Entries: 8 crystals of space group Ibam. For each, band gap, lattice parameter c and lattice parameter b as calculated with PBE+D3(BJ) (VASP 6.6.1).

```
crystal,band gap (eV),c (Å),b (Å)
SnSe2,0.95,6.65,9.2574
SiTe2,0.00,6.35,9.1702
GeSe2,0.60,6.14,9.0698
GeS2,1.70,5.87,8.9846
SiSe2,1.48,5.84,9.4896
SiS2,2.63,5.52,9.5557
MgSiO3,4.40,5.51,10.7638
BeBr2,5.34,5.50,10.4229
```

- Where the lattice parameter b is larger, the lattice parameter c is mostly smaller.
- Exception: SnSe2 has the larger lattice parameter b (9.2574 Å vs 8.9846 Å for GeS2), but its lattice parameter c is larger (6.65 Å vs 5.87 Å).
- MgSiO3 has the largest lattice parameter b in the table, 10.7638 Å. GeS2 has the smallest, 8.9846 Å.
- Lattice parameter b along the group: SiS2 9.5557 Å, SiSe2 9.4896 Å, SiTe2 9.1702 Å. Falling at every step.